# Table: band gaps of crystals that contain potassium

Calculations with r2SCAN in VASP 6.6.1 gave the band gaps listed here. The table holds 14 crystals that contain potassium. The crystal structures were relaxed beforehand with PBE. The mean atomic mass is not a calculated result. It follows from the formula.

| crystal | structure | mean atomic mass (u) | band gap (eV) |
|---|---|---|---|
| K2Zn2CO | P-6m2 | 39 | 0.00 |
| KHf2AlO6 | Fm-3m | 52 | 0.00 |
| K2OsI5Br | I4mm | 109 | 0.00 |
| K2HgSnCl6 | P4/mmm | 61 | 0.00 |
| KZn4AsO3 | P-6m2 | 47 | 0.25 |
| K2PdCl6 | Fm-3m | 44 | 1.35 |
| K5LiSe3 | P-62m | 49 | 1.82 |
| K2TaNbO6 | P4/mmm | 45 | 2.14 |
| K2HgO2 | I4/mmm | 62 | 2.46 |
| KYS2 | R-3m | 48 | 2.77 |
| KLaZr2O6 | Fm-3m | 46 | 3.00 |
| KYHf2O6 | P4/mmm | 58 | 3.61 |
| K2IBr | P4/mmm | 71 | 3.81 |
| KYF4 | R-3m | 34 | 7.80 |

3 crystals here contain yttrium. Their mean band gap is 4.73 eV. For the others, it is 1.35 eV. In this table, mean atomic mass and band gap show no clear relation.